For 10 point defects in crystals that contain ruthenium, the density of states near the Fermi level and change in volume per atom were calculated with PBEsol. The calculations were performed with CP2K 2026.2, and the results are collected in the table.

| crystal | crystal structure | defect | DOS within 0.4 eV of the Fermi level (states/eV per atom) | change in volume (%) |
|---|---|---|---|---|
| GaRu | P4/mmm | 12.5% In, −1.5% biaxial strain in the (001) plane | 0.84 | 2.372 |
| SrRuO3 | Imma | 16.7% Cl | 0.56 | 12.249 |
| RuO2 | P4_2/mnm | Na-doped, cell of 24 atoms | 0.56 | 2.817 |
| CoRu2Mo | P4/mmm | 25% Ti | 0.94 | -0.172 |
| IrRu3O8 | P2/m | 12.5% N | 0.60 | 0.212 |
| VRu | CsCl type | 25% Mn | 1.15 | -0.357 |
| Al2CoRu | R-3m | 25% Sn | 0.33 | 8.259 |
| RuTe2 | Pa-3 | 25% In | 0.43 | 8.947 |
| YRu3B2 | P6/mmm | 25% C | 0.60 | -1.175 |
| RuRe2B2 | P4/mbm | 12.5% W | 0.57 | 0.419 |

Where the change in volume per atom is larger, the density of states near the Fermi level is mostly lower. This trend is not followed by SrRuO3 with 16.7% Cl and Al2CoRu with 25% Sn. For SrRuO3 with 16.7% Cl, the change in volume per atom is 12.249 % and the density of states near the Fermi level is 0.56 states/eV per atom, while for Al2CoRu with 25% Sn they are 8.259 % and 0.33 states/eV per atom. Thus the change in volume per atom of SrRuO3 with 16.7% Cl is larger, but its density of states near the Fermi level is higher.